Table of crystals that contain lead with computed band gaps

For 11 crystals that contain lead, we calculated band gaps with r2SCAN as implemented in the unnamed plane-wave code, and the results are collected below. The formula alone gives the mean atomic mass, so that column does not depend on the calculations.

```
crystal         structure  band gap (eV)  mean atomic mass (u)
CsPbF3   cubic perovskite           4.60                  79.4
CsPbBr3              Pnma           3.29                 116.0
PbI2               P6_3mc           2.78                 153.7
PbI2                 P3m1           2.77                 153.7
PbS                  C2/m           2.13                 119.6
PbTiO3   cubic perovskite           1.93                  60.6
PbSe                 Cmcm           1.30                 143.1
PbTe                 Pnma           1.11                 167.4
PbTe               I4/mmm           1.06                 167.4
PbO2             fluorite           0.00                  79.7
PbSe2              P6_322           0.00                 121.7
```

For these crystals, the mean atomic mass does not follow the band gap in any consistent way.